**Mean nearest-neighbour distance and band gap of crystals of space group P6_3mc**

For 8 crystals of space group P6_3mc, the table gives the mean nearest-neighbour distance and band gap as calculated with PBE+D4 in CP2K. The calculations do not produce the mean atomic mass, which follows from the chemical formula.

| crystal | mean atomic mass (u) | mean nearest-neighbour distance (Å) | band gap (eV) |
|---|---|---|---|
| GaInTe2 | 109.9 | 2.698 | 0.148 |
| CaIn2BiP | 101.9 | 2.826 | 0.000 |
| AlGa2Sb3 | 88.6 | 2.659 | 0.234 |
| GaInSe2 | 85.6 | 2.576 | 0.367 |
| CaIn2AsP | 75.1 | 2.725 | 0.230 |
| GaSe | 74.3 | 2.461 | 0.757 |
| AlPO4 | 20.3 | 1.565 | 5.598 |
| SiC | 20.0 | 1.881 | 2.407 |

The data show a broad trend in which the band gap is smaller where the mean nearest-neighbour distance is larger. Compared with GaInTe2, CaIn2AsP has a larger mean nearest-neighbour distance (2.725 Å against 2.698 Å) but a larger band gap (0.230 eV against 0.148 eV), contrary to the trend. AlPO4 has the largest band gap in the table (5.598 eV), and CaIn2BiP has the smallest band gap (0.000 eV).

PBE+D4 usually underestimates band gaps relative to measurement.